Distance to the site's neighbours and gap between filled and empty levels of cobalt-doped crystals that contain oxygen

Below are distance to the site's neighbours and gap between filled and empty levels for 19 cobalt-doped crystals that contain oxygen. These are calculated values, obtained with PBEsol in VASP.

| crystal | crystal structure | defect | mean distance to neighbours (Å) | gap between filled and empty levels (eV) |
|---|---|---|---|---|
| ScAl2GaO6 | R3 | Co-doped, cell of 40 atoms | 1.929 | 1.564 |
| CsCuO | Cmcm | Co-doped, cell of 36 atoms | 1.759 | 0.605 |
| LiAlO2 | P3m1 | Co-doped, cell of 36 atoms | 1.934 | 0.000 |
| CuCrO2 | C2/m | Co-doped, cell of 32 atoms | 1.918 | 0.903 |
| LiTaGeO5 | C2/c | Co-doped, cell of 32 atoms | 2.021 | 0.690 |
| RbAgO | I4/mmm | Co-doped, cell of 36 atoms | 1.750 | 0.388 |
| MgMn2O4 | Fddd | Co-doped, cell of 28 atoms | 1.901 | 0.000 |
| NaCuO | I4/mmm | Co-doped, cell of 36 atoms | 1.768 | 0.623 |
| SnO2 | P4_2/mnm | Co-doped, cell of 24 atoms | 1.916 | 0.039 |
| LiMnO2 | Pmmn | Co-doped, cell of 32 atoms | 1.912 | 0.000 |
| InCuO2 | P6_3/mmc | Co-doped, cell of 32 atoms | 1.962 | 0.374 |
| MnNiO3 | R-3 | Co-doped, cell of 40 atoms | 2.005 | 0.077 |
| BaNiO3 | P6_3mc | Co-doped, cell of 30 atoms | 1.869 | 0.000 |
| BaSrNiMoO6 | F-43m | Co-doped, cell of 40 atoms | 2.029 | 0.000 |
| LiNbO3 | C2/m | Co-doped, cell of 30 atoms | 2.124 | 0.384 |
| Ba6Ni5O15 | R32 | Co-doped, cell of 26 atoms | 1.895 | 0.000 |
| LiIO3 | P6_3 | Co-doped, cell of 30 atoms | 2.066 | 0.224 |
| LiBO2 | I-42d | Co-doped, cell of 32 atoms | 1.813 | 0.184 |
| Ti2GaCuO6 | R3 | Co-doped, cell of 40 atoms | 2.068 | 0.344 |

No clear link between the gap between filled and empty levels and the distance to the site's neighbours is seen here. Co-doped RbAgO and Co-doped LiNbO3 are close in gap between filled and empty levels (0.388 eV, 0.384 eV) but not in distance to the site's neighbours (1.750 Å, 2.124 Å).